## Calculation results for crystals that contain selenium, minimum direct gap, effective electron mass and effective hole mass

Calculations with PBE in CP2K gave the minimum direct gap, effective electron mass and effective hole mass of 16 crystals that contain selenium. These values are collected in the table. All structures had first been relaxed with rev-vdW-DF2. Mean atomic mass depends only on the formula. It is not a result of the calculations.

```
crystal	structure	minimum direct gap (eV)	electron mass (mₑ)	mean atomic mass (u)	hole mass (mₑ)
Ge8Se7S	Pm	0.71	0.22	72.9	0.4
Sc2Ge2Se5	P-3m1	0.77	0.24	70.0	0.6
HfSnSeS3	P3m1	1.44	0.44	78.7	0.3
WTeSe	P6_3mc	1.31	0.46	130.1	0.9
WMoSe3S	P3m1	1.42	0.54	91.5	0.9
PtSnP2Se6	C2	0.73	0.54	85.0	1.9
W2Mo2Te7Se	P3m1	0.78	0.56	127.6	1.4
WMo3Te4Se4	Pm	0.91	0.57	108.2	1.3
WMoSe4	P-3m1	1.27	0.58	99.3	1.0
WMo3Se8	P-6m2	1.30	0.58	92.0	1.0
Mo4Te5Se3	P3m1	0.82	0.59	104.9	1.9
WMo2Se2S4	P3m1	0.91	0.63	73.5	0.9
WMo3Se4S4	Pm	1.05	0.67	76.3	0.9
WMoTe2Se2	P-6m2	0.43	0.71	115.5	0.6
HgWSeO6	P-42_1m	2.29	1.11	62.2	1.7
ZrPtSnSe6	R3	0.83	1.25	97.6	0.4
```

Knowing the minimum direct gap of a crystal in this table says little about its mean atomic mass.

Some of these crystals exist only on paper. Calculations of this kind do not show which can be made.